## Crystals of four elements: elastic constant C44 and Poisson's ratio

The table below lists the elastic constant C44 and Poisson's ratio of 10 crystals of four elements. All values were calculated with Stillinger-Weber in LAMMPS.

| crystal | C44 (GPa) | Poisson's ratio |
|---|---|---|
| Cd8TeSe4S3 (R3m) | 30 | 0.2525 |
| Zn4Hg2Te3Se3 (P3m1) | 20 | 0.3340 |
| Cd6Te3Se2S (P3m1) | 23 | 0.2791 |
| Zn3Hg2Se4S (R3m) | 22 | 0.3238 |
| Zn3Hg3Te4Se2 (P3m1) | 16 | 0.3507 |
| Zn6TeSe4S (P3m1) | 28 | 0.3174 |
| Zn6Te3Se2S (P3m1) | 28 | 0.3219 |
| ZnHgTeSe (P3m1) | 20 | 0.3282 |
| CdHg4Te4Se (I-4) | 20 | 0.3366 |
| Zn3Cd3Te5S (P3m1) | 19 | 0.3069 |

In this table, a higher elastic constant C44 mostly comes with a lower Poisson's ratio. We should read this as a tendency, since not every pair of crystals follows it. One exception is given by Zn3Hg2Se4S and Zn3Cd3Te5S, with values of elastic constant C44 of 22 GPa and 19 GPa and values of Poisson's ratio of 0.3238 and 0.3069. Here the crystal with the higher elastic constant C44, Zn3Hg2Se4S, has the higher Poisson's ratio. The crystal with the highest elastic constant C44 is Cd8TeSe4S3 (30 GPa), and the one with the lowest elastic constant C44 is Zn3Hg3Te4Se2 (16 GPa). On average, the elastic constant C44 is 25 GPa for the 6 crystals that contain sulfur and 19 GPa for all the others.